Results for crystals of four elements: minimum direct gap and mean nearest-neighbour distance

The table lists minimum direct gap and mean nearest-neighbour distance for 11 crystals of four elements. We compute all values with HSE06 in VASP 6.6.1.

| crystal | structure | minimum direct gap (eV) | mean nearest-neighbour distance (Å) |
|---|---|---|---|
| RbMg4As2P | P4/mmm | 2.048 | 2.768 |
| Al2CuAgTe4 | P1 | 0.788 | 2.600 |
| In2CuAsSe2 | I-4m2 | 0.542 | 2.538 |
| ZnSiSbAs | I2_12_12_1 | 1.064 | 2.466 |
| ZnAl4As4S | R3m | 2.343 | 2.405 |
| AlAgHg2S4 | I-42m | 1.601 | 2.379 |
| Sr2NbAlO6 | P4/mmm | 2.513 | 2.100 |
| AlGaIn2N4 | Cmmm | 1.845 | 2.081 |
| Sc3In3WO12 | R3 | 4.572 | 2.003 |
| Li8SnPbO8 | Amm2 | 3.579 | 1.950 |
| Sc3Al3WO12 | R3 | 5.070 | 1.898 |

We see a general tendency for a larger minimum direct gap to go with a smaller mean nearest-neighbour distance. Compare RbMg4As2P with ZnSiSbAs: the minimum direct gap of RbMg4As2P is larger (2.048 eV against 1.064 eV), and still its mean nearest-neighbour distance is larger, at 2.768 Å against 2.466 Å. Sc3Al3WO12 has the largest minimum direct gap in the table, at 5.070 eV, and In2CuAsSe2 the smallest, at 0.542 eV. Among these crystals, 4 contain oxygen. Their minimum direct gap averages 3.933 eV, while the rest average 1.462 eV.